Each row of the table is one of 17 films with (11-20) faces, and the columns give the surface energy and mean nearest-neighbour distance. All values come from calculations with PET-MAD-S 1.6, run in UPET 0.3.1.

| crystal | crystal structure | film | surface energy (J/m²) | mean nearest-neighbour distance (Å) |
|---|---|---|---|---|
| ScInN2(11-20) | P3m1 | 7.1 Å | 1.60 | 2.06 |
| NbCrC2(11-20) | P-6m2 | 7.3 Å | 2.92 | 2.00 |
| GaAlN2(11-20) | P3m1 | 4.7 Å | 2.25 | 1.84 |
| NaBiSeS(11-20) | R3m | 6.1 Å | 0.60 | 2.64 |
| La2Se2S(11-20) | P-6m2 | 4.6 Å | 0.51 | 2.81 |
| AlN(11-20) | P6_3/mmc | 6.6 Å | 2.26 | 1.88 |
| Ga3InSb4(11-20) | R3m | 8.9 Å | 0.51 | 2.67 |
| AlCu(11-20) | WC type | 4.1 Å | 1.49 | 2.45 |
| CoPdSeO(11-20) | R3m | 6.3 Å | 0.85 | 1.98 |
| WSiC2(11-20) | R3m | 6.2 Å | 2.38 | 1.87 |
| In5As3P2(11-20) | R3m | 8.6 Å | 0.61 | 2.57 |
| YB2(11-20) | P6/mmm | 11.5 Å | 2.18 | 2.09 |
| Ta2AsP(11-20) | P-6m2 | 6.6 Å | 2.31 | 2.49 |
| InTlS2(11-20) | R-3m | 5.8 Å | 0.48 | 2.63 |
| RhRu(11-20) | WC type | 6.7 Å | 3.05 | 2.57 |
| CaAlAs(11-20) | P3m1 | 4.0 Å | 0.83 | 2.62 |
| CdPbSeS(11-20) | R3m | 10.4 Å | 0.31 | 2.61 |

RhRu(11-20) has the highest surface energy in this set, 3.05 J/m², while CdPbSeS(11-20) has the lowest, 0.31 J/m². The surface energy and the mean nearest-neighbour distance tend to run in opposite directions here: a higher surface energy usually comes with a smaller mean nearest-neighbour distance. Not every pair follows the trend. RhRu(11-20), whose surface energy is higher than that of CoPdSeO(11-20) (3.05 J/m² versus 0.85 J/m²), has a mean nearest-neighbour distance of 2.57 Å, which is larger than the 1.98 Å found for CoPdSeO(11-20).